This table holds basal-plane phonon-limited resistivity at 300 K, volume per atom and bulk modulus of 14 crystals that contain molybdenum. None of it is measured. I calculated everything with PBEsol in the unnamed plane-wave code. Unlike the other columns, the mean atomic mass needs no calculation. The formula gives it.

```
crystal            basal-plane phonon-limited resistivity at 300 K (μΩ cm)  volume per atom (Å³)  bulk modulus (GPa)  mean atomic mass (u)
V3MoN4 (P-6m2)                                                          11                   8.7                 365                  38.1
WMo3N4 (P-6m2)                                                          11                   9.9                 384                  66.0
TaMo3N4 (P-6m2)                                                         24                  10.0                 374                  65.6
ZrMoN2 (P312)                                                           62                  10.8                 306                  53.8
HfMoCN (P3m1)                                                           27                  11.0                 298                  75.1
Ti2Mo2CN (I-4m2)                                                        77                  12.4                 207                  52.3
Ta2Mo2CN (I-4m2)                                                        28                  12.6                 283                  96.6
Mo2GeC (P-6m2)                                                          28                  12.7                 263                  69.1
NbMoSiC (P-6m2)                                                         39                  13.1                 234                  57.2
NbAlMoC (P-6m2)                                                         15                  13.7                 194                  57.0
HfMoSi4 (P4/mmm)                                                        17                  14.4                 176                  64.5
TaWMoP3 (P-6)                                                           21                  14.6                 236                  92.3
Ti3Rh2Mo (P4/mmm)                                                       25                  14.7                 201                  74.2
TaMo2 (P-3m1)                                                            5                  16.0                 257                 124.3
```

Ti2Mo2CN has the highest basal-plane phonon-limited resistivity at 300 K in the table, 77 μΩ cm. TaMo2 has the lowest, 5 μΩ cm. The mean atomic mass does not track the basal-plane phonon-limited resistivity at 300 K here, as far as I can see.